For 12 crystals that contain arsenic we have calculated the band gaps with rSCAN, using GPAW 26.7.0, and the results are collected in the following table. Before these calculations were made, the structures were relaxed with PBEsol, a different method. The mean atomic mass in the table is not a result of the calculations. It follows directly from the formula.

\begin{tabular}{lrr}
\hline
crystal & mean atomic mass (u) & band gap (eV) \\
\hline
AlIn3Sb2As2 (Cmm2) & 95.6 & 0.3 \\
Al2Ga2SbAsP2 (Cm) & 56.5 & 0.9 \\
NaSn2As2 (R-3m) & 82.1 & 0.0 \\
Ga8AsP7 (R3) & 53.1 & 0.4 \\
Al2AsP (P-4m2) & 40.0 & 1.6 \\
Nb2AsP (Imm2) & 72.9 & 0.0 \\
Ta3Nb2VAsP5 (Cm) & 84.1 & 0.0 \\
Al4AsP3 (Cm) & 34.5 & 1.8 \\
GaInAsP (P3m1) & 72.6 & 0.5 \\
Fe4PbAs (P4mm) & 84.3 & 0.0 \\
Y2AsPO8 (I-4m2) & 34.3 & 5.0 \\
GaIn2Sb2As (P3m1) & 103.0 & 0.0 \\
\hline
\end{tabular}

On the whole, the mean atomic mass is lower where the band gap is larger. This is a tendency, not a strict law. The tendency does not hold for AlIn3Sb2As2 and NaSn2As2. Here the crystal with the larger band gap, AlIn3Sb2As2 (0.3 eV against 0.0 eV), has the higher mean atomic mass: 95.6 u against 82.1 u.